For 8 films with (110) faces that contain nickel, the table gives the net spin moment per atom, mean nearest-neighbour distance and work function as calculated with WC. The calculations were run in SIESTA.

```
crystal        crystal structure                     film  net moment per atom (μB)  mean nearest-neighbour distance (Å)  work function (eV)
Cd3Ni2O5(110)                  –   9 Å, Ni at the surface                     0.214                                 1.99               5.129
NiCu(110)                 P4/mmm                    3.5 Å                     0.282                                 2.39               4.895
MnNi2(110)                     –   8 Å, Ni at the surface                     1.536                                 2.39               4.168
MnFeNi(110)                    –   8 Å, Fe at the surface                     2.324                                 2.43               4.190
FeNi(110)                 P4/mmm                    7.0 Å                     1.690                                 2.43               4.287
MnFe2Ni3(110)                  –  10 Å, Mn at the surface                     1.843                                 2.45               4.132
Fe2Ni3Ru(110)                  –  10 Å, Ru at the surface                     1.359                                 2.45               4.783
AlFe2Ni3(110)                  –  10 Å, Al at the surface                     1.043                                 2.46               4.473
```

MnFeNi(110) has the largest net spin moment per atom in the table, 2.324 μB, and Cd3Ni2O5(110) the smallest, 0.214 μB. As a rule, a larger net spin moment per atom goes with a smaller work function in this table, with some exceptions.

MnFeNi(110) and MnNi2(110) go against this. The net spin moment per atom of MnFeNi(110) is larger (2.324 μB against 1.536 μB), but its work function is larger than that of MnNi2(110) (4.190 eV against 4.168 eV). Taking the 3 crystals that contain manganese on their own, their net spin moment per atom averages 1.901 μB, against 0.918 μB for the rest.